Mean nearest-neighbour distance and density for a set of crystals of space group C2/m that contain tellurium

For 14 crystals of space group C2/m that contain tellurium, mean nearest-neighbour distance and density were calculated with UPET at the PET-OMat-S level, and the results are collected below. Only the mean atomic mass does not come from the calculations, since it follows directly from the formula.

| crystal | mean nearest-neighbour distance (Å) | mean atomic mass (u) | density (g/cm³) |
|---|---|---|---|
| Pb5Te4Se | 3.21 | 162.5 | 7.9 |
| Pb6Te5O | 2.93 | 158.1 | 7.8 |
| Pb4Te2SeS | 3.11 | 149.4 | 7.8 |
| W5Te8 | 2.71 | 149.2 | 10.2 |
| LiTa2AgTe6 | 2.82 | 124.2 | 7.9 |
| Sn4Te2SeS | 3.03 | 105.1 | 5.9 |
| PdTeSe | 2.60 | 104.3 | 7.6 |
| Ti2SiTe6 | 2.75 | 98.8 | 5.7 |
| Cr3Te4 | 2.76 | 95.2 | 6.4 |
| VCr2Te4 | 2.75 | 95.0 | 6.5 |
| Ge4Te2SeS | 2.83 | 82.1 | 5.6 |
| Ag4TeSe2S3 | 2.66 | 81.3 | 6.5 |
| Ge6TeSe5 | 2.71 | 79.9 | 5.5 |
| Sr2CaTeO6 | 2.10 | 43.9 | 5.1 |

Among these crystals, W5Te8 has the highest density (10.2 g/cm³) and Sr2CaTeO6 the lowest (5.1 g/cm³). In general, the density is higher where the mean atomic mass is higher, with some exceptions. Against this trend, Ti2SiTe6 has a higher mean atomic mass than Ag4TeSe2S3 (98.8 u and 81.3 u), but its density of 5.7 g/cm³ is lower than the 6.5 g/cm³ of Ag4TeSe2S3. The lower density of Ti2SiTe6 compared with Ag4TeSe2S3 comes from the volume per atom, 28.799 Å³ against 20.702 Å³. That outweighs the heavier atoms of Ti2SiTe6, since density is mean atomic mass divided by volume per atom. Sn4Te2SeS and VCr2Te4 also go against the tendency. Although the mean atomic mass of Sn4Te2SeS is higher (105.1 u against 95.0 u), its density of 5.9 g/cm³ is lower than the 6.5 g/cm³ found for VCr2Te4. Despite heavier atoms, Sn4Te2SeS is less dense than VCr2Te4. Each atom of Sn4Te2SeS occupies 29.456 Å³, each of VCr2Te4 only 24.408 Å³, and with density being mean atomic mass over volume per atom, this explains the result. Along Ge4Te2SeS 5.6 g/cm³, Sn4Te2SeS 5.9 g/cm³, Pb4Te2SeS 7.8 g/cm³, one element is replaced by the next one down its group, and the density goes up at each step. Close in mean atomic mass, at 149.4 u and 149.2 u, Pb4Te2SeS and W5Te8 still lie well apart in density, with 7.8 g/cm³ and 10.2 g/cm³. Taking the 3 crystals that contain lead separately, their mean density is 7.8 g/cm³, and that of the others 6.6 g/cm³.

Some of these crystals exist only on paper, and calculations like these do not tell whether all of them can be made.